**Calculated volume per atom and maximum atomic spin moment of crystals that contain cerium**

The table below lists the volume per atom and maximum atomic spin moment of 19 crystals that contain cerium, all calculated with PBEsol in VASP.

| crystal | structure | volume per atom (Å³) | max. spin moment of an atom (μB) |
|---|---|---|---|
| CeGa3B3 | R3m | 16.91 | 1.016 |
| LaCeCl6 | P-6 | 25.37 | 0.974 |
| La2CeH9 | P-3m1 | 10.13 | 0.916 |
| Ce2O3 | P-3m1 | 14.75 | 0.888 |
| CeZnSbO | P4/nmm | 19.61 | 0.864 |
| CeAgSn | P6_3mc | 24.09 | 0.860 |
| CeLu2H9 | P-3m1 | 8.15 | 0.821 |
| Ce4Se3O4 | Amm2 | 18.33 | 0.653 |
| Ce3Tl | Cu3Au type | 26.12 | 0.651 |
| CeIn3Ag2Rh | P-4m2 | 21.91 | 0.616 |
| LaCeSb2Te2 | P4mm | 29.03 | 0.583 |
| CeAu2Si2 | I4/mmm | 18.42 | 0.550 |
| Ce2AsO2 | I4/mmm | 17.81 | 0.507 |
| CeGa2Ir2 | I4/mmm | 17.70 | 0.498 |
| CeLuMgGe2 | Cmmm | 21.75 | 0.459 |
| CeIr3B2 | P6/mmm | 13.38 | 0.455 |
| Ce2AsP | R-3m | 24.29 | 0.418 |
| CeCu2Ge2 | I4/mmm | 16.84 | 0.398 |
| CeRu2Si2 | I4/mmm | 16.56 | 0.227 |

Of all the crystals here, CeGa3B3 has the largest maximum atomic spin moment (1.016 μB) and CeRu2Si2 the smallest (0.227 μB). Knowing the maximum atomic spin moment of a crystal here tells you little about its volume per atom. The maximum atomic spin moment barely differs between CeLuMgGe2 (0.459 μB) and CeIr3B2 (0.455 μB), but the volume per atom clearly does, at 21.75 Å³ and 13.38 Å³. The 3 crystals that contain lanthanum have a mean maximum atomic spin moment of 0.824 μB, compared with 0.618 μB for the rest.